For 9 point defects in crystals that contain germanium, the table gives the maximum shift of a host atom, outward shift of the neighbours and defect formation energy as calculated with PBEsol. The calculations were run in the unnamed code.

```
crystal     crystal structure                                                            defect  max. shift of a host atom (Å)  mean outward shift of neighbours (Å)  defect formation energy (eV)
SiGe5N8                    Cc                         N vacancy (site 5 of 8), cell of 27 atoms                          0.250                                -0.080                          3.48
HfFeGe                  P-62m              Ge vacancy (next to 6 Fe and 3 Hf), cell of 26 atoms                          0.597                                -0.140                          2.55
Si5Ge5Pb2                P3m1                        Ge vacancy (site 5 of 5), cell of 35 atoms                          0.435                                -0.396                          2.20
ScAgGe                  P-62m       Ag-on-Ge antisite (next to 3 Ag and 6 Sc), cell of 27 atoms                          0.091                                 0.039                          2.14
Si11Ge3                    Cm                        Ge vacancy (site 1 of 3), cell of 55 atoms                          0.519                                -0.386                          3.25
MgAg2GeTe4              I-42m                               Mg-on-Ge antisite, cell of 32 atoms                          0.248                                 0.120                         -0.65
SiGe6Sn                  P3m1                                      Sn vacancy, cell of 31 atoms                          0.637                                -0.545                          1.63
SiGe3O8                  C2/m                               Ge-on-Si antisite, cell of 48 atoms                          0.085                                 0.076                          3.05
W2MoSi5Ge                  Cm  Ge-on-Si antisite (next to 1 Mo, 5 Si and 4 W), cell of 27 atoms                          0.029                                 0.021                          0.69
```

In this table, the outward shift of the neighbours and the defect formation energy are not related in any clear way. Of all the crystals here, the N vacancy in SiGe5N8 has the highest defect formation energy (3.48 eV), while the Mg-on-Ge antisite in MgAg2GeTe4 has the lowest (-0.65 eV). The defects are neutral, and their energies are for atoms exchanged with the pure elements.